## Results: ionisation energy and minimum direct gap for films with (001) faces

For 8 films with (001) faces I calculated the ionisation energy and minimum direct gap with HSE06, using VASP. The results are in the table. The geometries come from an earlier relaxation with PBEsol.

```
crystal        crystal structure                    film  ionisation energy (eV)  minimum direct gap (eV)
YScInN3(001)                   –  10 Å, Y at the surface                    3.26                     1.31
CdSb(001)                   Pbca                  17.1 Å                    4.76                     1.14
SiGeSn(001)                 C2/m         5.3 Å, H-capped                    5.34                     2.05
MgO(001)               rock salt                  12.6 Å                    6.36                     4.98
Sc2SnO5(001)                   –  10 Å, O at the surface                    6.45                     5.00
La2O3(001)                 P-3m1                   6.0 Å                    6.51                     5.29
Al2Si2O7(001)                  –  9 Å, Al at the surface                    8.24                     6.59
SiO2(001)               P4_12_12                   7.0 Å                    9.29                     5.35
```

As a rule in this table, a larger minimum direct gap goes together with a higher ionisation energy. An exception is YScInN3(001): its minimum direct gap is larger than that of CdSb(001) (1.31 eV against 1.14 eV), yet its ionisation energy is lower (3.26 eV against 4.76 eV). I split the table: the 5 crystals that contain oxygen average 7.37 eV in ionisation energy, the remaining ones 4.45 eV.